### Degree of spin polarisation near the Fermi level, mean nearest-neighbour distance and net spin moment per atom of crystals that contain iron from calculation

This table gives the degree of spin polarisation near the Fermi level, mean nearest-neighbour distance and net spin moment per atom of 9 crystals that contain iron. Every value was computed with PBEsol using Quantum ESPRESSO.

\begin{tabular}{lrrrr}
\hline
crystal & structure & degree of spin polarisation (\%) & mean nearest-neighbour distance (Å) & net moment per atom (μB) \\
\hline
BaSc2FeO6 & R-3 & 100.00 & 1.9983 & 0.2 \\
MgFeO3 & R-3 & 100.00 & 1.8960 & 0.4 \\
Ba2FeF6 & I4/mmm & 100.00 & 2.2673 & 0.4 \\
FeCO3 & R-3c & 100.00 & 1.4568 & 0.8 \\
FeNi2Sb & Heusler & 61.66 & 2.5650 & 0.8 \\
Mn3Zn4Fe & P4/mmm & 40.94 & 2.5834 & 1.3 \\
FePd & WC type & 68.72 & 2.6368 & 1.6 \\
Mn2FeNi3 & Pmmm & 30.67 & 2.4828 & 1.9 \\
MnFe6 & C2/m & 50.89 & 2.4074 & 2.0 \\
\hline
\end{tabular}

At 2.6368 Å, the mean nearest-neighbour distance of FePd is the largest listed. FeCO3 sits at the other end with 1.4568 Å. Sorting by mean nearest-neighbour distance shows a tendency: the larger the mean nearest-neighbour distance, the lower the degree of spin polarisation near the Fermi level, with some departures. Consider FePd and Mn2FeNi3. Although the mean nearest-neighbour distance of FePd is larger (2.6368 Å against 2.4828 Å), its degree of spin polarisation near the Fermi level is higher: 68.72 % against 30.67 %.